Consider the following 13 crystals that contain oxygen. Their minimum direct gap and density were calculated using VASP 6.6.1 at the r2SCAN level, and the results are given in the table.

| crystal | minimum direct gap (eV) | density (g/cm³) |
|---|---|---|
| ScAl2BiO6 (P4/mmm) | 2.826 | 6.70 |
| Hf2N2O (P2_1/m) | 2.264 | 10.82 |
| SrCdO2 (P4/mmm) | 0.830 | 6.34 |
| Zr3TiS2O6 (Pm) | 2.058 | 4.62 |
| Ba2ZrO4 (I4/mmm) | 3.751 | 6.02 |
| ZrHf2SiO8 (P-42m) | 4.423 | 8.04 |
| CaCdO2 (P4/nmm) | 2.131 | 5.67 |
| Sr3HfSn2O9 (P4/mmm) | 3.147 | 6.70 |
| SnPbO2 (R3m) | 1.661 | 8.15 |
| La2GaInO6 (R-3) | 4.080 | 7.16 |
| Sc3Al3WO12 (R3) | 3.892 | 4.94 |
| HfTiO4 (Pmmm) | 2.284 | 7.00 |
| TiSiO4 (Cmc2_1) | 4.558 | 1.89 |

No clear tendency links the minimum direct gaps to the densities of these crystals. Of the crystals listed, 3 contain titanium. Their mean density is 4.50 g/cm³, against 7.05 g/cm³ for the others. No crystal in the table exceeds the density of Hf2N2O, which is 10.82 g/cm³, and none falls below that of TiSiO4, which is 1.89 g/cm³. It should be borne in mind that such calculations cannot tell us whether every one of these crystals can be made. Some exist only on paper.